## Calculated estimated Vickers hardness, longitudinal speed of sound and elastic constant C11 for crystals of space group R3m that contain arsenic

Below you'll find estimated Vickers hardness, longitudinal speed of sound and elastic constant C11 for 15 crystals of space group R3m that contain arsenic. These are calculated values. I used VASP 6.6.1 with PBEsol.

| crystal | estimated Vickers hardness (GPa) | longitudinal speed of sound (km/s) | C11 (GPa) |
|---|---|---|---|
| In5Sb3As2 | 3.20 | 3.643 | 78.31 |
| In4SbAs2P | 3.66 | 3.966 | 89.25 |
| GaIn4As5 | 4.21 | 4.136 | 97.49 |
| In5As2P3 | 4.50 | 4.447 | 106.36 |
| AlGaIn3As5 | 4.59 | 4.400 | 105.27 |
| AlGa4Sb2As3 | 5.10 | 4.537 | 108.22 |
| Al3In2As3P2 | 5.38 | 5.313 | 124.23 |
| Al4SbAs3 | 5.43 | 5.437 | 120.33 |
| Al7Sb2As2P3 | 5.66 | 5.938 | 126.62 |
| Ga3In2As2P3 | 5.80 | 4.976 | 125.08 |
| Al5As2P3 | 6.52 | 6.872 | 146.92 |
| Al3Ga2As3P2 | 6.60 | 5.908 | 142.91 |
| Ga5As2P3 | 7.42 | 5.565 | 152.91 |
| Al3B2As3P2 | 7.99 | 6.747 | 159.35 |
| B5As2P3 | 22.19 | 9.415 | 366.84 |

Crystals with a higher longitudinal speed of sound mostly have a higher elastic constant C11 as well. It's a tendency, not a rule. Ga3In2As2P3 and Al4SbAs3 are a counterexample. With 5.437 km/s against 4.976 km/s, Al4SbAs3 has the higher longitudinal speed of sound. But its elastic constant C11 is lower: 120.33 GPa, against 125.08 GPa for Ga3In2As2P3. Likewise for Al7Sb2As2P3 and Ga5As2P3. For Al7Sb2As2P3 the longitudinal speed of sound is 5.938 km/s, for Ga5As2P3 it is 5.565 km/s. So Al7Sb2As2P3 has the higher longitudinal speed of sound. But the elastic constant C11 of Al7Sb2As2P3 (126.62 GPa) is lower than that of Ga5As2P3 (152.91 GPa). The series B5As2P3 9.415 km/s, Al5As2P3 6.872 km/s, Ga5As2P3 5.565 km/s, In5As2P3 4.447 km/s changes just one element, down a group. The longitudinal speed of sound drops each time.